**Crystals of space group I4/mmm that contain germanium: longitudinal speed of sound and Young's modulus**

Using UPET at the PET-OMAD-S level, we calculated the longitudinal speed of sound and Young's modulus of 13 crystals of space group I4/mmm that contain germanium. The values are listed below. Note the mean atomic mass column: it comes straight from the formula rather than from the calculations.

<table>
<tr><th>crystal</th><th>mean atomic mass (u)</th><th>longitudinal speed of sound (km/s)</th><th>Young's modulus (GPa)</th></tr>
<tr><td>Pt2Ge</td><td>154</td><td>4.1</td><td>146.43</td></tr>
<tr><td>W2Ge</td><td>147</td><td>4.8</td><td>224.51</td></tr>
<tr><td>W2Ge3</td><td>117</td><td>4.9</td><td>215.11</td></tr>
<tr><td>WGe2</td><td>110</td><td>5.5</td><td>334.08</td></tr>
<tr><td>SrCd2Ge2</td><td>92</td><td>3.3</td><td>46.63</td></tr>
<tr><td>SrAg2Ge2</td><td>90</td><td>3.9</td><td>85.22</td></tr>
<tr><td>YRu2Ge2</td><td>87</td><td>5.0</td><td>148.38</td></tr>
<tr><td>MoGe2</td><td>80</td><td>6.1</td><td>303.08</td></tr>
<tr><td>CaPd2Ge2</td><td>80</td><td>4.3</td><td>79.10</td></tr>
<tr><td>NbGe2</td><td>79</td><td>5.7</td><td>231.28</td></tr>
<tr><td>CaRh2Ge2</td><td>78</td><td>4.9</td><td>136.05</td></tr>
<tr><td>Ge</td><td>73</td><td>4.4</td><td>73.32</td></tr>
<tr><td>CaCo2Ge2</td><td>61</td><td>5.4</td><td>157.33</td></tr>
</table>

The Young's modulus ranges from 46.63 GPa for SrCd2Ge2 to 334.08 GPa for WGe2. If the crystals are compared in pairs, the one with the higher Young's modulus usually also has the higher longitudinal speed of sound. W2Ge and YRu2Ge2 go against this tendency. The Young's modulus is higher for W2Ge (224.51 GPa) than for YRu2Ge2 (148.38 GPa), whereas the longitudinal speed of sound of W2Ge, 4.8 km/s, is lower than that of YRu2Ge2, 5.0 km/s. For the 3 crystals that contain tungsten, the mean Young's modulus comes to 257.90 GPa. For all other crystals it is 140.68 GPa.